Minimum direct gap and volume per atom for a set of crystals that contain niobium

This section collects minimum direct gap and volume per atom for 10 crystals that contain niobium. The values are results of SCAN calculations carried out with GPAW.

| crystal | structure | minimum direct gap (eV) | volume per atom (Å³) |
|---|---|---|---|
| NbGaPt | half-Heusler | 0.86 | 17.780 |
| LaNbO4 | P-4m2 | 2.55 | 12.586 |
| LuNbO4 | P-4m2 | 2.48 | 11.077 |
| KNbO3 | R3m | 4.01 | 12.897 |
| KNbO3 | P4mm | 3.03 | 12.862 |
| KNbO3 | cubic perovskite | 2.74 | 12.629 |
| NaNbN2 | R-3m | 1.68 | 11.845 |
| YNbO4 | P-4m2 | 2.64 | 11.393 |
| NbInPt | half-Heusler | 0.94 | 19.665 |
| CsNbO3 | P4mm | 2.95 | 17.788 |

Comparing the volume per atom with the minimum direct gap across the table reveals no consistent pattern. The volume per atom is almost equal for NbGaPt (17.780 Å³) and CsNbO3 (17.788 Å³), whereas the minimum direct gap is 0.86 eV for the former and 2.95 eV for the latter.